Calculated with r2SCAN in the unnamed code, the elastic constant C44, electronic permittivity, elastic constant C11 and elastic constant C12 of 8 crystals that contain oxygen are set out below.

```
crystal,C44 (GPa),electronic relative permittivity,C11 (GPa),C12 (GPa)
Al3GaO6 (R-3),92.2,3.2,460.96,146
BaZrO3 (cubic perovskite),90.9,4.5,319.15,86
MgTiO3 (R-3),85.8,4.4,344.98,146
HfGeO4 (I4_1/a),84.8,4.3,443.19,183
MgZn2O3 (P3m1),37.9,3.8,223.04,111
Rb2KTa3O9 (P3m1),35.1,4.8,273.13,104
CuScO2 (P6_3/mmc),20.8,5.5,224.35,73
K3NaSe2O8 (P-3m1),16.8,2.4,63.63,23
```

Within this set of crystals, the elastic constant C12 cannot be read off from the electronic permittivity. The values of electronic permittivity span the interval between K3NaSe2O8, with 2.4, and CuScO2, with 5.5.